Point defects in crystals that contain silicon compared by change in volume per atom and distance to the site's neighbours

This table holds change in volume per atom and distance to the site's neighbours for 12 point defects in crystals that contain silicon. The values come from LDA calculations in VASP.

```
crystal    crystal structure                                                               defect  change in volume (%)  mean distance to neighbours (Å)
SiO2                  rutile                                                                25% N                 3.349                           1.7996
ZrPtSi2               Pmn2_1                                                             12.5% As                 2.918                           2.7666
BaLaAuSi3               Amm2                                           Bi-doped, cell of 24 atoms                 3.206                           2.7390
SiGe                   P-3m1                                           Al-doped, cell of 32 atoms                 0.739                           2.4186
SiGe4                   C2/m                                                               25% As                 2.057                           2.4967
Zr5SiSb3            P6_3/mcm                                                             16.7% Sn                 0.135                           3.1562
Si3Sn                  P-4m2                                                               10% In                -0.092                           2.5283
LaSi                    Pnma                                                             6.25% In                 1.521                           2.6743
CoNi3Si8                Pmmm                                           Cu-doped, cell of 24 atoms                 1.710                           2.3643
Si2GeSn                P-4m2  As-doped, +2.4% biaxial strain in the (001) plane, cell of 32 atoms                -0.367                           2.4770
WSi2                  P6_222                                                              16.7% S                 1.941                           2.6375
HfSi2N4                   Pm                                                             12.5% Ga                 1.332                           1.8938
```

Knowing the change in volume per atom of a crystal in this table says little about its distance to the site's neighbours. The change in volume per atom is largest for SiO2 with 25% N (3.349 %) and smallest for As-doped Si2GeSn (-0.367 %).